The table below holds the Young's modulus, longitudinal speed of sound and maximum zone-centre phonon frequency without LO shift for 11 crystals that contain zirconium. All values are computed with PBEsol in the unnamed code.

| crystal | structure | Young's modulus (GPa) | longitudinal speed of sound (km/s) | max. phonon at Γ, no LO shift (cm⁻¹) |
|---|---|---|---|---|
| ZrVWC2 | R3m | 354.40 | 6.67 | 671.26 |
| ZrV2CN2 | Imm2 | 371.65 | 8.51 | 668.71 |
| Zr3NbO8 | Pmmm | 277.91 | 7.90 | 662.81 |
| ZrHf2TiN4 | P4mm | 418.76 | 6.95 | 646.93 |
| Zr3C2N | P-3m1 | 440.72 | 8.41 | 627.81 |
| Zr2NbCN2 | P3m1 | 435.68 | 8.25 | 613.93 |
| Zr2HfCN2 | P3m1 | 436.88 | 7.35 | 607.90 |
| ZrHfMo2N4 | P2/m | 499.22 | 7.63 | 603.03 |
| ZrVN2 | P-3m1 | 411.52 | 8.43 | 574.81 |
| Zr2TiNbN4 | P4/mmm | 420.33 | 8.42 | 559.35 |
| ZrAlNi2 | P6_3/mmc | 177.88 | 6.07 | 358.65 |

Of all the crystals here, ZrVWC2 has the highest maximum zone-centre phonon frequency without LO shift (671.26 cm⁻¹) and ZrAlNi2 the lowest maximum zone-centre phonon frequency without LO shift (358.65 cm⁻¹). I could not find a clear link between the maximum zone-centre phonon frequency without LO shift and the Young's modulus in these data.